## Crystals that contain magnesium, calculated formation energy and minimum direct gap

The formation energy and minimum direct gap below were calculated for 10 crystals that contain magnesium with PBE, using CP2K 2026.2. The mean atomic mass is derived from the formula alone.

```
crystal             formation energy (eV/atom)  minimum direct gap (eV)  mean atomic mass (u)
Mg2ZrSiO6 (R3)                          -2.817                    4.654                    26
YMg2PO6 (Cc)                            -2.428                    3.525                    26
MgTi2ZnO6 (R3)                          -2.633                    3.259                    28
Mg2ZrGeO6 (R3)                          -2.503                    3.614                    31
Mg3Zn4O7 (R3m)                          -1.852                    1.101                    32
Mg2SnO4 (Imma)                          -2.146                    2.435                    33
Mg2SeS (P-4m2)                          -1.280                    2.531                    40
MgPb2F6 (P-3m1)                         -2.641                    4.723                    61
BaSrMg4As4 (P-3m1)                      -0.937                    1.299                    62
MgMoPb2O6 (I4/m)                        -1.795                    1.980                    63
```

As formation energy rises, minimum direct gap mostly falls. Mg2SeS and Mg3Zn4O7 break the pattern. The formation energy of Mg2SeS is higher (-1.280 eV/atom against -1.852 eV/atom), but its minimum direct gap is larger (2.531 eV against 1.101 eV). The minimum direct gap is largest for MgPb2F6, at 4.723 eV, and smallest for Mg3Zn4O7, at 1.101 eV. MgTi2ZnO6 and MgPb2F6 have nearly the same formation energy (-2.633 eV/atom and -2.641 eV/atom) but clearly different minimum direct gaps (3.259 eV and 4.723 eV).